**Results for crystals that contain tantalum, density, mean nearest-neighbour distance and formation energy**

With PBEsol in VASP 6.6.1, the density, mean nearest-neighbour distance and formation energy were calculated for 12 crystals that contain tantalum. The results are listed in the table. The mean atomic mass is fixed by the formula. It is not obtained from the calculations.

```
crystal    structure  mean atomic mass (u)  density (g/cm³)  mean nearest-neighbour distance (Å)  formation energy (eV/atom)
Ca2TaBiO6     P2_1/c                 56.61              6.8                                2.101                      -2.552
TaNbBi2O8         Pm                 68.32              8.2                                2.046                      -2.088
TaNbAsP         Pmm2                 94.94              9.7                                2.539                      -0.862
Ta2WMoP4        Pmm2                 95.70             10.7                                2.465                      -0.798
Ta2Nb2PN3         C2                 77.59             10.8                                2.258                      -1.012
TiTaMo          Imma                108.26             10.9                                2.713                      -0.063
Zr2Ta3N5      I4/mmm                 79.53             12.0                                2.192                      -1.419
TaNbN             P1                 95.95             12.1                                2.140                      -1.090
TaPd5          F-43m                118.84             12.9                                2.676                      -0.110
Ta5Mo3N8        Amm2                 81.54             13.2                                2.176                      -0.950
ZrTa6C7         C2/m                 90.07             13.4                                2.217                      -0.722
Ta6AlPt        P-4m2                163.47             16.0                                2.634                      -0.293
```

Crystals with a higher formation energy mostly have a larger mean nearest-neighbour distance as well. This is a tendency, not a strict rule. Against this tendency, the mean nearest-neighbour distance of ZrTa6C7 (2.217 Å) is smaller than that of TaNbAsP (2.539 Å), although ZrTa6C7 has a higher formation energy (-0.722 eV/atom against -0.862 eV/atom).